**Crystals that contain gallium compared by density, elastic constant C33 and volume per atom**

Each row is one of 11 crystals that contain gallium, with its calculated density, elastic constant C33 and volume per atom. The method was PET-OMat-S, and the program was UPET.

```
crystal     structure  density (g/cm³)  C33 (GPa)  volume per atom (Å³)
NaMgGa2Ge2       P3m1              4.6      57.26                  20.1
Ga3Ag2          P-3m1              7.3      93.65                  19.4
Al2GaSb3         P3m1              4.5      97.44                  30.2
AlGa2Sb2As       P3m1              4.8     104.93                  27.8
AlGa4Sb3N2        R3m              5.2     122.40                  22.1
AlGaCu           R-3m              5.5     130.61                  16.2
Mn5Ga3       P6_3/mcm              7.2     136.00                  14.0
Mn2GaAg4Si       R-3m              8.1     157.93                  16.4
ScGa3C3         P-6m2              4.8     171.86                  14.3
LaScGaN3         P3m1              6.3     295.47                  13.1
Ga2InN3         P-3m1              7.5     410.58                  10.9
```

At the top for elastic constant C33 stands Ga2InN3, with 410.58 GPa. At the bottom stands NaMgGa2Ge2, with 57.26 GPa. Sort the rows by volume per atom, and the elastic constant C33 mostly falls.

One exception is Al2GaSb3. Its volume per atom is larger than that of NaMgGa2Ge2, 30.2 Å³ against 20.1 Å³. Yet its elastic constant C33 is higher, 97.44 GPa against 57.26 GPa. The 3 crystals that contain nitrogen have a mean elastic constant C33 of 276.15 GPa. The others average 118.71 GPa.